Calculated formation energy, Debye temperature, elastic constant C13 and elastic constant C33 are tabulated for 11 crystals of space group P4/mmm. Calculations were done with r2SCAN in the unnamed code.

```
crystal    formation energy (eV/atom)  elastic Debye temperature (K)  C13 (GPa)  C33 (GPa)
Nb3W                          -0.0177                         227.75     152.28      295.4
TaNbW2                        -0.0648                         277.85     188.21      383.0
Ti2CuRu                       -0.4353                         420.94     136.86      225.7
Al5RhW2                       -0.1450                         424.16     113.54      287.9
CaHf2PbO6                     -3.0993                         455.26      84.03      361.7
ZrHfSiC                       -0.5016                         459.17      63.40      332.3
GaNi5P                        -0.4487                         513.61     149.74      319.0
Ba2ZrTiO6                     -3.4929                         577.04      95.80      319.2
HfV3N4                        -1.2764                         674.37     145.97      541.5
LaYAl2O6                      -3.5657                         744.02     132.29      379.8
YAlN2                         -1.1927                         770.42     107.73      363.9
```

A higher formation energy mostly goes with a lower Debye temperature here. Compare YAlN2 (formation energy -1.1927 eV/atom, Debye temperature 770.42 K) with Ba2ZrTiO6 (formation energy -3.4929 eV/atom, Debye temperature 577.04 K). YAlN2 has the higher formation energy, yet the higher Debye temperature.